For 18 crystals that contain antimony, the mean nearest-neighbour distance, effective hole mass and minimum direct gap were calculated with r2SCAN+rVV10, using VASP, and are summarised in the table.

| crystal | mean nearest-neighbour distance (Å) | hole mass (mₑ) | minimum direct gap (eV) |
|---|---|---|---|
| Rb2Al2Sb2O7 (P-3m1) | 1.98 | 3.865 | 4.0 |
| AlSb (zinc blende) | 2.67 | 0.200 | 2.1 |
| TaFeSb (half-Heusler) | 2.56 | 0.913 | 1.7 |
| Al4InSb5 (R3m) | 2.68 | 0.202 | 1.2 |
| Al3SbAs2 (P3m1) | 2.49 | 0.255 | 1.2 |
| LiLuRhSb (F-43m) | 2.82 | 0.242 | 1.1 |
| AlSbP2 (Cm) | 2.41 | 0.799 | 1.0 |
| ScGe2SbS5 (P3m1) | 2.62 | 1.192 | 0.9 |
| Al2SbAs (P3m1) | 2.52 | 0.263 | 0.7 |
| Ca3SbN (Pm-3m) | 2.62 | 0.205 | 0.7 |
| GeBi3SbTe7 (P3m1) | 3.04 | 0.154 | 0.7 |
| Sb4Te2Se3S (Cm) | 2.85 | 0.546 | 0.6 |
| Ge2Sb4Te5Se3 (Cm) | 2.90 | 1.967 | 0.5 |
| Pb4Sb2Te2S5 (R-3m) | 2.96 | 0.136 | 0.4 |
| GeSb2Te3S (R3m) | 2.90 | 0.110 | 0.4 |
| GeSb2Te3Se (Pm) | 2.90 | 0.140 | 0.4 |
| GeBi2Sb2Se7 (P3m1) | 2.84 | 0.258 | 0.4 |
| Sn3Sb6Te11Se (Cm) | 3.02 | 0.145 | 0.4 |

A larger minimum direct gap mostly goes with a smaller mean nearest-neighbour distance. One departure from this is found for GeBi3SbTe7 compared with GeBi2Sb2Se7. The minimum direct gap is larger for GeBi3SbTe7 (0.7 eV against 0.4 eV), but the mean nearest-neighbour distance is larger (3.04 Å against 2.84 Å). A further exception is found for AlSb and AlSbP2: AlSb has the larger minimum direct gap (2.1 eV against 1.0 eV), yet its mean nearest-neighbour distance is larger (2.67 Å against 2.41 Å). A mean minimum direct gap of 1.7 eV is obtained for the 6 crystals that contain aluminium, compared with 0.7 eV for the rest.